For 13 crystals of space group R3m, the transverse speed of sound, elastic constant C44 and mean nearest-neighbour distance were calculated with GFN1-xTB in tblite. The results are given below.

| crystal | transverse speed of sound (km/s) | C44 (GPa) | mean nearest-neighbour distance (Å) |
|---|---|---|---|
| Si2Ge5Sn3 | 2.24 | 22 | 2.5184 |
| Si3Ge5Sn2 | 2.57 | 26 | 2.4727 |
| Ga5As2P3 | 2.88 | 31 | 2.4534 |
| AlGa3SbP3 | 2.80 | 29 | 2.4437 |
| Si9Sn | 3.79 | 34 | 2.4264 |
| Al2Ga3As2P3 | 3.02 | 31 | 2.4218 |
| Al3Ga2As4P | 2.76 | 27 | 2.4166 |
| Si3Ge4Sn2C | 2.29 | 16 | 2.3949 |
| AlIn2As2P5 | 2.02 | 27 | 2.3727 |
| NbSi3Ge3C | 1.84 | 26 | 2.1512 |
| TiSi8SnC10 | 5.44 | 80 | 1.9299 |
| VGa3O7 | 2.28 | 13 | 1.7657 |
| B2PN | 7.44 | 161 | 1.6977 |

Si2Ge5Sn3 shows the largest mean nearest-neighbour distance in the table (2.5184 Å). The smallest mean nearest-neighbour distance belongs to B2PN (1.6977 Å). No consistent trend links the mean nearest-neighbour distance to the elastic constant C44 across these crystals.